This exercise uses calculated data for 9 crystals of space group P-6m2 that contain oxygen. The table gives band gap and effective electron mass, obtained with LDA in VASP 6.6.1. One column is not a calculated result. The mean atomic mass follows from the formula of each crystal.

```
crystal    mean atomic mass (u)  band gap (eV)  electron mass (mₑ)
SiCO4                     17.35            5.4                0.70
La2ScAlO6                 44.58            3.1                0.98
Lu2ScAlO6                 51.79            3.0                0.81
Lu2YGaO6                  60.46            3.0                0.42
Lu2ScGaO6                 56.06            2.8                0.83
ScAlIn2O6                 39.76            2.4                0.29
NaZnCO3F                  23.91            2.1                0.43
KZnCO3F                   26.21            1.4                0.40
RbZnCO3F                  32.84            1.1                0.38
```

The band gap ranges from 1.1 eV for RbZnCO3F to 5.4 eV for SiCO4. So SiCO4 has the largest value, and RbZnCO3F has the smallest. A tendency appears when we sort by the band gap. As the band gap becomes larger, the effective electron mass mostly becomes larger.

An example against the trend is SiCO4 compared with Lu2ScGaO6. With 5.4 eV against 2.8 eV, SiCO4 has the larger band gap. Its effective electron mass, however, is smaller: 0.70 mₑ against 0.83 mₑ. Likewise, ScAlIn2O6 does not follow the tendency when set beside KZnCO3F. Its band gap of 2.4 eV is larger than the 1.4 eV of KZnCO3F. Its effective electron mass of 0.29 mₑ is nevertheless smaller than the 0.40 mₑ of KZnCO3F. Look at NaZnCO3F 2.1 eV, KZnCO3F 1.4 eV, RbZnCO3F 1.1 eV. The crystals differ only in one element, which descends its group. The band gap decreases throughout.